Calculations with VASP at the r2SCAN level furnish the net spin moments per atom of the 15 crystals that contain iodine collected in the following table. The crystal structures had previously been relaxed with PBE+U. The column giving the mean atomic mass is derived from the formula, not from the calculations.

| crystal | net moment per atom (μB) | mean atomic mass (u) |
|---|---|---|
| LiFe2IO6 (P-31m) | 0.000 | 34 |
| Sr4Mn6IO18 (I23) | 0.448 | 38 |
| MnIO4 (Pnma) | 0.667 | 41 |
| CoIO4 (Pnma) | 0.000 | 42 |
| CrI2O7 (Cmcm) | 0.200 | 42 |
| LiNiI3O9 (P-1) | 0.000 | 42 |
| K2CrI6O18 (P-1) | 0.074 | 44 |
| VI3O9 (P6_3) | 0.154 | 44 |
| FeI3O9 (P6_3) | 0.000 | 45 |
| SrCrI6O18 (R3) | 0.077 | 46 |
| VCu3I6O18 (P-1) | 0.071 | 46 |
| MnAg2I6O18 (P3) | 0.111 | 49 |
| MnAg3I6O18 (P-1) | 0.143 | 51 |
| CrTl2I6O18 (R-3) | 0.074 | 56 |
| MnTl2I6O18 (R-3) | 0.111 | 56 |

Averaged over the 5 crystals that contain manganese, the net spin moment per atom is 0.296 μB, compared with 0.065 μB for the others. One looks in vain here for a systematic link between the mean atomic mass and the net spin moment per atom.